The change in volume per atom, substitution energy and distance to the site's neighbours given below for 19 manganese-doped crystals that contain silicon come from calculations with MACE-MPA-0 in MACE.

```
crystal     crystal structure                      defect  change in volume (%)  substitution energy (eV)  mean distance to neighbours (Å)
Si3Ge3Sn2                P3m1  Mn-doped, cell of 32 atoms                −0.437                     1.091                             2.48
Fe11Si5                 Pm-3m  Mn-doped, cell of 32 atoms                 0.090                     0.090                             2.44
Co3NiSi4                   R3  Mn-doped, cell of 32 atoms                 0.248                     0.070                             2.53
W3MoSi8                  P2/m  Mn-doped, cell of 24 atoms                −1.496                     0.457                             2.56
MoSi2                  I4/mmm  Mn-doped, cell of 27 atoms                −1.262                     0.816                             2.58
Hf2CuAuSi4              P-4m2  Mn-doped, cell of 32 atoms                 0.117                     0.007                             2.60
CrWSi4                   C2/m  Mn-doped, cell of 36 atoms                −0.235                    −0.087                             2.54
Ru2SiGe                  P2_1  Mn-doped, cell of 32 atoms                −0.721                     0.087                             2.73
TiVSi2                   Cmmm  Mn-doped, cell of 32 atoms                −0.280                     0.324                             2.66
TaW2Si6                  C2/m  Mn-doped, cell of 27 atoms                −1.307                     0.433                             2.57
SiGe4                   I-4m2  Mn-doped, cell of 30 atoms                 0.504                     1.358                             2.44
ZrTiCoSi2               I-4m2  Mn-doped, cell of 25 atoms                −0.559                     2.812                             3.07
Ni5Pt3Si8                  Pm  Mn-doped, cell of 32 atoms                 0.043                     0.279                             2.55
TiNbSiGe                   Cm  Mn-doped, cell of 32 atoms                −0.465                     1.117                             2.87
HfTiSi2                Pmc2_1  Mn-doped, cell of 32 atoms                −0.062                     1.641                             2.68
SiGe2C                   P3m1  Mn-doped, cell of 32 atoms                 0.335                     1.507                             2.15
CoSi2                fluorite  Mn-doped, cell of 24 atoms                 0.204                     0.933                             2.35
V3Si                    Pm-3n  Mn-doped, cell of 32 atoms                −0.582                    −0.022                             2.70
CoNiSi4                  R-3m  Mn-doped, cell of 24 atoms                 0.470                     0.891                             2.34
```

Across this set, knowing the change in volume per atom of a crystal says little about its substitution energy.